Table of band gap and volume per atom for crystals of space group P6_3mc

For 13 crystals of space group P6_3mc, the table gives the band gap and volume per atom calculated with PBE in CP2K 2026.2.

\begin{tabular}{lrr}
\hline
crystal & band gap (eV) & volume per atom (Å³) \\
\hline
VSiC2 & 0.00 & 11.078 \\
TiC & 0.00 & 11.948 \\
TaSiC2 & 0.00 & 12.344 \\
TaC & 0.00 & 13.951 \\
HfTaC2 & 0.00 & 14.501 \\
TiCuSn & 0.00 & 17.418 \\
VAlO4 & 3.21 & 21.461 \\
SnSiO4 & 2.64 & 22.861 \\
GePb2C & 0.00 & 26.476 \\
HgS & 0.00 & 27.074 \\
SiSn & 0.35 & 28.150 \\
GaTlBiI & 0.00 & 39.986 \\
NaGaBiI & 0.00 & 45.654 \\
\hline
\end{tabular}

Volume per atom shows no clear dependence on band gap here. Of the crystals in the table, 6 contain carbon. Their mean volume per atom is 15.050 Å³, while the remaining ones average 28.943 Å³. Volume per atom ranges from 11.078 Å³ for VSiC2 to 45.654 Å³ for NaGaBiI.